**A table of films that contain lead with their electron affinity, ionisation energy and minimum direct gap**

In the table, 12 films that contain lead appear with their electron affinity, ionisation energy and minimum direct gap. Each value was calculated with PBEsol in VASP.

```
crystal           crystal structure                     film  electron affinity (eV)  ionisation energy (eV)  minimum direct gap (eV)
PbO2(001)                    rutile                    3.4 Å                   6.709                     7.8                    1.169
WPbS4(001)                   I4_1/a                   11.6 Å                   5.199                     6.1                    0.926
Pb5Te2Se3(100)                 C2/m                   19.1 Å                   4.086                     4.7                    0.715
Sn2PbTe3(001)                     –  10 Å, Sn at the surface                   4.005                     4.3                    0.322
Cd2Pb3Se5(010)                 C2/m                    9.0 Å                   3.772                     4.6                    1.083
Sn2Pb3Te4Se(100)               I4mm                    4.5 Å                   3.674                     4.6                    0.997
Pb2Bi2Te5(010)                   Cm                    6.3 Å                   3.647                     4.7                    1.106
PbI2(001)                    rutile                    4.7 Å                   3.592                     6.1                    2.534
Mg2Pb(111)             antifluorite                    8.0 Å                   3.326                     3.5                    0.224
ZrTiPb2O6(010)                 Amm2                   16.0 Å                   3.114                     5.5                    2.394
CaPbTe2(11-20)                 R-3m                    4.5 Å                   2.922                     5.1                    2.287
PbF2(001)                P2_12_12_1                   12.1 Å                   2.286                     6.5                    4.331
```

At one end of the range stood PbF2(001), with a minimum direct gap of 4.331 eV, the largest minimum direct gap in the table. At the other end stood Mg2Pb(111), with 0.224 eV. As a rule, though not without exceptions, the crystals with the larger minimum direct gap were also those with the higher ionisation energy. One exception was Pb2Bi2Te5(010). Its minimum direct gap of 1.106 eV was larger than the 0.926 eV of WPbS4(001), but its ionisation energy of 4.7 eV was lower than the 6.1 eV of WPbS4(001). Another departure appeared when PbI2(001) was compared with PbO2(001). Although PbI2(001) had a larger minimum direct gap (2.534 eV versus 1.169 eV), the ionisation energy we obtained for it, 6.1 eV, was lower than that of PbO2(001), which was 7.8 eV.